**A table of maximum atomic spin moment and maximum gap near the Fermi level for point defects in crystals that contain nitrogen**

We calculated the maximum atomic spin moment and maximum gap near the Fermi level of 11 point defects in crystals that contain nitrogen with vdW-DF-cx, using SIESTA, and collected the results in the table below. Before the calculations, each structure was relaxed with PBEsol.

```
crystal    crystal structure                                                            defect  max. spin moment of an atom (μB)  max. gap near the Fermi level (eV)
ScAl2GaN4                 Pm  C-doped, +3% biaxial strain in the (010) plane, cell of 32 atoms                              0.49                               2.096
Si3N4                 P6_3/m                         N vacancy (site 1 of 2), cell of 27 atoms                              0.20                               2.250
Ge2SnN4                 Imma                                                           6.25% C                              0.34                               0.256
Ge3Sn3N8                  R3                                         C-doped, cell of 28 atoms                              0.54                               0.391
KLiSnN2                P-4m2                                        Ga-doped, cell of 30 atoms                              0.15                               0.582
SiGeSnN4                  Pm                                                           12.5% C                              0.57                               0.578
Al3NO3                  R-3m                                       N vacancy, cell of 55 atoms                              0.36                               2.817
AlN                 wurtzite                 12.5% C, −0.5% biaxial strain in the (0001) plane                              0.56                               3.347
Si3Ge3N8                  R3                                      Si vacancy, cell of 27 atoms                              0.61                               1.970
GaN                 wurtzite                                      Ga vacancy, cell of 35 atoms                              0.56                               1.464
NaLi3H8N4                I-4                        Li vacancy (6-fold site), cell of 31 atoms                              0.40                               1.977
```

By maximum atomic spin moment, the Si vacancy in Si3Ge3N8 comes out on top with 0.61 μB and Ga-doped KLiSnN2 at the bottom with 0.15 μB. The maximum gap near the Fermi level and the maximum atomic spin moment show no clear relation in this table.